Results for crystals of space group Amm2 that contain silver: formation energy and density of states near the Fermi level

The table lists the formation energy and density of states near the Fermi level of 7 crystals of space group Amm2 that contain silver, calculated with PBE in SIESTA 5.4.2. The mean atomic mass in the table was not a calculated result but followed from the formula.

```
crystal     mean atomic mass (u)  formation energy (eV/atom)  DOS within 0.2 eV of the Fermi level (states/eV per atom)
YVCoAg                     76.66                        0.24                                                      0.679
Cu3Ag3Sn2                  93.96                        0.06                                                      0.295
Ti4Cu3Ag                   61.25                       -0.09                                                      0.633
TiAl2CoAg2                 62.75                       -0.11                                                      0.601
CoAgO4                     38.47                       -0.11                                                      0.782
TiTaAl3Ag                  69.61                       -0.19                                                      0.466
Ca2AgSn                    76.68                       -0.49                                                      0.479
```

Where the density of states near the Fermi level was higher, the mean atomic mass was usually lower. An exception appeared between YVCoAg and TiAl2CoAg2. The density of states near the Fermi level was 0.679 states/eV per atom for YVCoAg and 0.601 states/eV per atom for TiAl2CoAg2, but the mean atomic mass was 76.66 u and 62.75 u, so the mean atomic mass of YVCoAg was higher. Of all entries, CoAgO4 gave the highest density of states near the Fermi level (0.782 states/eV per atom) and Cu3Ag3Sn2 the lowest (0.295 states/eV per atom). The 3 crystals that contain cobalt had a mean density of states near the Fermi level of 0.687 states/eV per atom. The others had a mean of 0.468 states/eV per atom.